Results on longitudinal speed of sound and effective hole mass for crystals that contain copper

Below are the longitudinal speed of sound and effective hole mass of 7 crystals that contain copper. All values come from PBE calculations run in VASP.

| crystal | structure | longitudinal speed of sound (km/s) | hole mass (mₑ) |
|---|---|---|---|
| ScInCu2O4 | P-3m1 | 5.85 | 2.897 |
| VCu3SeS3 | R3m | 4.16 | 0.702 |
| Cu3AgO2 | R-3m | 3.68 | 0.588 |
| NbCu3Se3S | R3m | 3.63 | 0.650 |
| Cu3I2Br | Imm2 | 3.27 | 0.456 |
| Cu3AgBr4 | P-43m | 3.18 | 0.461 |
| CuAgBr2 | R3m | 2.87 | 0.517 |

Crystals with a higher longitudinal speed of sound mostly have a larger effective hole mass as well, though not in every case. Against this trend, Cu3I2Br has a higher longitudinal speed of sound than CuAgBr2 (3.27 km/s and 2.87 km/s), but its effective hole mass of 0.456 mₑ is smaller than the 0.517 mₑ of CuAgBr2.